### Crystals of three elements compared by Fermi velocity and elastic constant C33

Using the unnamed code and the PBE method, we computed the Fermi velocity and elastic constant C33 for 11 crystals of three elements, and the table gathers them in one place.

```
crystal  structure  mean Fermi velocity (×10⁵ m/s)  C33 (GPa)
Pd2BiAs      P-6m2                           8.070     113.23
CaSiGe         R3m                           4.263     118.46
Al2AsP        R-3m                           7.067     145.27
Pd2SiGe     P4/mmm                           7.638     162.78
ZnCuO2        P3m1                           2.039     194.88
NbAlCo2     P4/mmm                           3.707     289.71
Sc2CN         R-3m                           4.115     315.70
Al2CoRu     P4/mmm                           3.823     319.54
Nb2SiC      P4/mmm                           5.645     435.94
TiNbC2      P4/mmm                           6.178     625.53
TiWC2       P4/mmm                           6.948     750.91
```

Among these crystals, no consistent link between the Fermi velocity and the elastic constant C33 stands out. Of the crystals in the table, 4 contain carbon. Their mean elastic constant C33 is 532.02 GPa, against 191.98 GPa for the others. The highest elastic constant C33 belongs to TiWC2 (750.91 GPa), while Pd2BiAs has the lowest (113.23 GPa).